Here we turn to 11 crystals of four elements. Their formation energy, shear modulus, minimum optical phonon frequency and elastic constant C13, as listed in the table, come from calculations with PET-OMat-S performed in UPET 0.3.1.

```
crystal      structure  formation energy (eV/atom)  shear modulus (GPa)  min. optical phonon at Γ (cm⁻¹)  C13 (GPa)
Li2AlPTe        P4/mmm                      -0.520                21.94                            -58.4       7.86
MgHfAg2Se4       P-3m1                      -0.635                 9.73                             10.4      40.56
MnCdTeSe          P3m1                      -0.280                 7.76                             57.5      44.18
In5Ni2Ag2Bi       P3m1                       0.001                14.59                             35.0      44.71
Al3BSbP3          P3m1                      -0.125                34.85                             57.8      49.74
SrGa2CdPd       P4/nmm                      -0.538                17.94                             44.3      51.36
Al6AsP2N3         P31m                      -0.647                57.50                            137.9      67.01
Al6CuRuMo         I4mm                      -0.043                27.00                             76.1      88.54
Fe6GeSnC2       P4/mmm                       0.002               109.36                            114.9     104.62
Zr3Hf2NbN6        P3m1                      -1.645               140.11                             61.2     134.04
CoIrRuSi6         I4mm                      -0.398                38.50                             97.1     160.43
```

No clear relation between shear modulus and formation energy emerges from this table. Of the crystals listed, Fe6GeSnC2 has the highest formation energy, at 0.002 eV/atom, and Zr3Hf2NbN6 the lowest, at -1.645 eV/atom.

When a phonon frequency in the table is negative, it stands for an imaginary frequency. The structure in question is then not stable in this form.